A table of densities of states near the Fermi level for crystals of space group R-3m

Here we look at 8 crystals of space group R-3m. Their densities of states near the Fermi level were calculated with r2SCAN, using the unnamed plane-wave code, and are given in the table. For the crystal structures we relied on a previous relaxation done with PBE. Only the mean atomic mass is not a calculated result here. It follows from the formula alone.

| crystal | DOS within 0.2 eV of the Fermi level (states/eV per atom) | mean atomic mass (u) |
|---|---|---|
| Cu3Ir | 0.6 | 95.7 |
| Hf5C2N3 | 0.2 | 95.8 |
| CuPt | 0.4 | 129.3 |
| TaW3 | 0.3 | 183.1 |
| In4AuPt | 0.3 | 141.9 |
| TiNbAl2Ni4 | 0.8 | 53.7 |
| CuAu6 | 0.3 | 177.9 |
| Co3Cu3Sn2 | 0.5 | 75.6 |

Of all the crystals in the table, TiNbAl2Ni4 has the highest density of states near the Fermi level (0.8 states/eV per atom) and Hf5C2N3 the lowest (0.2 states/eV per atom). Most of the time, the crystals whose density of states near the Fermi level is higher are the ones whose mean atomic mass is lower. This does not hold for TaW3 and Hf5C2N3, though: the density of states near the Fermi level of TaW3 is higher (0.3 states/eV per atom compared with 0.2 states/eV per atom), yet its mean atomic mass is higher than that of Hf5C2N3 (183.1 u compared with 95.8 u).